# Summary of elastic constant C13, elastic constant C44, density and elastic constant C33 for crystals of three elements

The following table contains calculated values of the elastic constant C13, elastic constant C44, density and elastic constant C33 for 6 crystals of three elements. The calculations were performed in SIESTA with AM05.

```
crystal	structure	C13 (GPa)	C44 (GPa)	density (g/cm³)	C33 (GPa)
Zr2BC	R-3m	135	153.78	6.3	316.51
BaSnO3	R-3	54	33.78	6.1	120.72
Ga2CdO4	I-4	62	39.38	5.2	62.59
NaMgBi	P4/nmm	12	9.17	4.9	42.51
MgHgS2	R3m	37	14.22	4.9	82.54
TiSF2	P4/mmm	25	33.69	2.8	286.04
```

- Of the crystals in the table, Zr2BC has the highest density, at 6.3 g/cm³, and TiSF2 has the lowest, at 2.8 g/cm³.
- The data indicate that elastic constant C13 and density tend to increase together. A higher elastic constant C13 is mostly accompanied by a higher density.
- One exception is Ga2CdO4, compared with BaSnO3. Although the elastic constant C13 of Ga2CdO4 is higher (62 GPa against 54 GPa), its density (5.2 g/cm³) is lower than that of BaSnO3 (6.1 g/cm³).